None of the numbers in this table were measured. They are the elastic constant C33, formation energy and Debye temperature of 14 crystals of space group I-4m2, computed with SevenNet-l3i5 in SevenNet 0.13.0. Only the mean atomic mass does not come from the calculations, since it is determined by the formula.

| crystal | mean atomic mass (u) | C33 (GPa) | formation energy (eV/atom) | elastic Debye temperature (K) |
|---|---|---|---|---|
| Zr2HfTiN4 | 58.10 | 517.1 | -1.713 | 575.5 |
| Hf2TiNbN4 | 69.22 | 485.8 | -1.576 | 473.4 |
| Hf2NbMoN4 | 75.23 | 546.2 | -1.209 | 374.1 |
| MgZn2Se3 | 65.33 | 68.2 | -0.885 | 230.3 |
| MgCd2Se2S | 73.19 | 60.0 | -0.833 | 215.0 |
| HfCoNiSi2 | 70.46 | 287.1 | -0.767 | 346.6 |
| ZnCd2Se2S | 80.03 | 66.8 | -0.658 | 204.4 |
| AlCuPt2 | 120.17 | 227.8 | -0.599 | 202.3 |
| Ga4InAs5 | 76.83 | 83.0 | -0.318 | 266.0 |
| AlCuRu2 | 73.17 | 256.8 | -0.139 | 274.4 |
| CoNiPt2 | 126.95 | 297.6 | -0.104 | 307.5 |
| Si3Ge5Sn2 | 68.48 | 90.6 | 0.037 | 274.3 |
| Si2Ge3C | 47.68 | 149.3 | 0.368 | 352.0 |
| Si2Sn3C | 70.72 | 105.6 | 0.523 | 260.4 |

As a rule of thumb, the elastic constant C33 follows the Debye temperature here. A crystal whose Debye temperature is higher mostly has an elastic constant C33 that is higher. The tendency does not hold everywhere. Compared with AlCuPt2, Ga4InAs5 has a higher Debye temperature (266.0 K against 202.3 K) but a lower elastic constant C33 (83.0 GPa against 227.8 GPa). The elastic constant C33 ranges from 60.0 GPa for MgCd2Se2S up to 546.2 GPa for Hf2NbMoN4. The 3 crystals that contain nitrogen have a mean elastic constant C33 of 516.4 GPa, while the rest average 153.9 GPa.